## Films that contain oxygen and their surface energy, band gap, mean nearest-neighbour distance and electron affinity

Below, 14 films that contain oxygen are listed together with their surface energy, band gap, mean nearest-neighbour distance and electron affinity. All values were computed in Quantum ESPRESSO 7.5 with PBEsol.

```
crystal,crystal structure,film,surface energy (J/m²),band gap (eV),mean nearest-neighbour distance (Å),electron affinity (eV)
CaSO4(100),Cmcm,10.5 Å,0.275,5.687,1.6299,1.77
Al2O3(11-20),R3m,9.1 Å,1.622,3.337,1.8025,3.40
ZrTiO4(110),Pmc2_1,7.1 Å,0.432,3.517,1.8692,4.00
MoPbO4(001),I4_1/a,12.0 Å,0.273,2.498,1.8947,4.49
Li2TaNbO6(11-20),R-3,7.7 Å,1.241,2.784,1.9202,4.18
LiGaO2(11-20),R-3m,8.7 Å,1.637,2.641,1.9470,3.35
YCrO3(100),Pnma,11.1 Å,1.581,0.383,1.9852,3.53
LaGaO3(100),Pnma,11.0 Å,1.190,2.701,2.0341,3.30
CdSnO3(11-20),R-3,5.5 Å,1.087,1.381,2.0524,5.35
ScInO3(0001),R-3,14.4 Å,1.228,2.947,2.0572,3.32
SrBi2O6(11-20),P-31m,11.2 Å,1.006,0.773,2.1235,6.20
ZnO(001),rock salt,12.8 Å,0.754,0.821,2.1246,4.36
ZrSO(001),P2_13,8.5 Å,1.487,1.982,2.1559,2.90
SrCa3O4(11-20),R-3m,6.9 Å,1.372,2.240,2.2380,1.36
```

A larger band gap is, for most entries, accompanied by a smaller mean nearest-neighbour distance. The trend does not hold for SrCa3O4(11-20) and YCrO3(100). Although the band gap of SrCa3O4(11-20), 2.240 eV, is larger than that of YCrO3(100), 0.383 eV, the mean nearest-neighbour distance of SrCa3O4(11-20) (2.2380 Å) is larger than that of YCrO3(100) (1.9852 Å). ScInO3(0001) and MoPbO4(001) form another such case. With 2.947 eV, ScInO3(0001) has a larger band gap than MoPbO4(001) with 2.498 eV, but its mean nearest-neighbour distance is larger, at 2.0572 Å against 1.8947 Å. With 5.687 eV, CaSO4(100) has the largest band gap of all entries, whereas the band gap of YCrO3(100), 0.383 eV, is the smallest.